## Calculated mean nearest-neighbour distance, maximum zone-centre phonon frequency without LO shift and formation energy of crystals of space group C2/m

Calculations with PET-MAD-S 1.6 in UPET gave the mean nearest-neighbour distance, maximum zone-centre phonon frequency without LO shift and formation energy of 15 crystals of space group C2/m, which are collected in this table.

```json
[
  {"crystal": "ScBP2", "mean nearest-neighbour distance (Å)": 2.0801, "max. phonon at Γ, no LO shift (cm⁻¹)": 773, "formation energy (eV/atom)": -0.65},
  {"crystal": "YSc2AlN4", "mean nearest-neighbour distance (Å)": 2.1856, "max. phonon at Γ, no LO shift (cm⁻¹)": 675, "formation energy (eV/atom)": -1.82},
  {"crystal": "HfTa4C5", "mean nearest-neighbour distance (Å)": 2.2332, "max. phonon at Γ, no LO shift (cm⁻¹)": 629, "formation energy (eV/atom)": -0.82},
  {"crystal": "TaNbC2", "mean nearest-neighbour distance (Å)": 2.2271, "max. phonon at Γ, no LO shift (cm⁻¹)": 616, "formation energy (eV/atom)": -0.72},
  {"crystal": "Zr5SiN6", "mean nearest-neighbour distance (Å)": 2.1375, "max. phonon at Γ, no LO shift (cm⁻¹)": 595, "formation energy (eV/atom)": -1.57},
  {"crystal": "Zr2Ti3N5", "mean nearest-neighbour distance (Å)": 2.1417, "max. phonon at Γ, no LO shift (cm⁻¹)": 588, "formation energy (eV/atom)": -1.93},
  {"crystal": "ZrTiNb2N4", "mean nearest-neighbour distance (Å)": 2.1674, "max. phonon at Γ, no LO shift (cm⁻¹)": 585, "formation energy (eV/atom)": -1.57},
  {"crystal": "Zr5HfN6", "mean nearest-neighbour distance (Å)": 2.2747, "max. phonon at Γ, no LO shift (cm⁻¹)": 497, "formation energy (eV/atom)": -1.97},
  {"crystal": "Sn5PbS6", "mean nearest-neighbour distance (Å)": 2.8636, "max. phonon at Γ, no LO shift (cm⁻¹)": 221, "formation energy (eV/atom)": -0.47},
  {"crystal": "Nb2W2Mo", "mean nearest-neighbour distance (Å)": 2.7598, "max. phonon at Γ, no LO shift (cm⁻¹)": 206, "formation energy (eV/atom)": -0.04},
  {"crystal": "Na6ZnCd2", "mean nearest-neighbour distance (Å)": 2.9920, "max. phonon at Γ, no LO shift (cm⁻¹)": 195, "formation energy (eV/atom)": -0.02},
  {"crystal": "BaZrSb6", "mean nearest-neighbour distance (Å)": 2.9549, "max. phonon at Γ, no LO shift (cm⁻¹)": 185, "formation energy (eV/atom)": -0.47},
  {"crystal": "PdPt4", "mean nearest-neighbour distance (Å)": 2.7577, "max. phonon at Γ, no LO shift (cm⁻¹)": 183, "formation energy (eV/atom)": -0.03},
  {"crystal": "Cd8Te4Se3S", "mean nearest-neighbour distance (Å)": 2.8716, "max. phonon at Γ, no LO shift (cm⁻¹)": 180, "formation energy (eV/atom)": -0.52},
  {"crystal": "CdPb5Te6", "mean nearest-neighbour distance (Å)": 3.1952, "max. phonon at Γ, no LO shift (cm⁻¹)": 113, "formation energy (eV/atom)": -0.50}
]
```

No crystal in the table had a formation energy above that of Na6ZnCd2, which was -0.02 eV/atom, or below that of Zr5HfN6, which was -1.97 eV/atom. Where the mean nearest-neighbour distance was larger, the formation energy was usually higher too. One counterexample was Zr5HfN6, whose mean nearest-neighbour distance of 2.2747 Å was larger than that of ScBP2, at 2.0801 Å. Its formation energy, -1.97 eV/atom, was nevertheless lower than the -0.65 eV/atom found for ScBP2. The values for CdPb5Te6 and PdPt4 did not follow the tendency either. The mean nearest-neighbour distance was 3.1952 Å for CdPb5Te6 and 2.7577 Å for PdPt4, so it was larger for CdPb5Te6, and yet the formation energy of CdPb5Te6, at -0.50 eV/atom, was lower than the -0.03 eV/atom of PdPt4. The 5 crystals that contain nitrogen had a mean formation energy of -1.77 eV/atom, the others one of -0.42 eV/atom. Similar mean nearest-neighbour distances did not mean similar formation energies. HfTa4C5 and Zr5HfN6 had mean nearest-neighbour distances of 2.2332 Å and 2.2747 Å but formation energies of -0.82 eV/atom and -1.97 eV/atom.

Some of these crystals exist only on paper, and calculations of this kind could not show whether all of them can be made.